### Comparing crystals of space group C2/m by effective hole mass and band gap

Using PBE in VASP 6.6.1, we calculated the effective hole mass and band gap of 10 crystals of space group C2/m, and the results are collected in the table below. Unlike the other columns, the mean atomic mass was not calculated but simply read off the chemical formula.

```
crystal      hole mass (mₑ)  band gap (eV)  mean atomic mass (u)
ZrTiZn2O6             0.887           2.26                    37
Ga2In2SiO8            3.876           1.56                    40
Ga4SnO8               2.960           1.87                    40
Y6ScGaN8              0.414           0.39                    48
SiGe                  0.124           0.54                    50
HfCdO3                1.424           2.41                    68
LiAg3I4               0.537           1.20                   105
NaAg4I5               0.538           1.27                   109
NaAu3S2               1.874           1.10                   113
LiTl2Bi3Se6           0.307           0.45                   126
```

A larger band gap tends to go with a larger effective hole mass in this table. One pair that breaks the pattern is HfCdO3 and Ga2In2SiO8. Although HfCdO3 has a larger band gap (2.41 eV, compared with 1.56 eV for Ga2In2SiO8), its effective hole mass is smaller (1.424 mₑ, compared with 3.876 mₑ). No crystal in the table has an effective hole mass above that of Ga2In2SiO8, which comes to 3.876 mₑ, and none falls below that of SiGe, at 0.124 mₑ. Among the 4 crystals that contain oxygen, the mean effective hole mass comes to 2.287 mₑ, whereas the other crystals average 0.632 mₑ.

With PBE, calculated band gaps tend to come out smaller than those found by measurement.